Crystals that contain palladium: volume per atom, density of states near the Fermi level and density

We calculated volume per atom, density of states near the Fermi level and density for 13 crystals that contain palladium with PBEsol, using the unnamed plane-wave code. The table gives the results.

```
crystal      structure  volume per atom (Å³)  DOS within 0.2 eV of the Fermi level (states/eV per atom)  density (g/cm³)
CoNi2Pd2           R3m                12.298                                                      1.328           10.509
FeNi4Pd2Pt        Pmm2                12.267                                                      1.124           11.820
TiPd            P2_1/m                15.100                                                      1.062            8.484
PdSe2             Pnnm                20.100                                                      0.560            7.280
CoPd5C2             C2                12.200                                                      0.544           10.464
PdGe             I-4m2                16.600                                                      0.513            8.956
Au3Pd3Sn2         R-3m                17.158                                                      0.380           13.883
Na2AgPdF6        Fm-3m                15.360                                                      0.356            4.046
InPd         CsCl type                17.120                                                      0.348           10.730
Co3PdSi3Ge          Pm                12.472                                                      0.347            7.325
Ni3PdSi2Ge2         Pm                13.176                                                      0.300            7.624
PdPtSi2         P2_1/m                14.719                                                      0.235           10.088
NiPdGe          P4/nmm                13.278                                                      0.163            9.911
```

Across these crystals, the density gives no clear indication of the density of states near the Fermi level.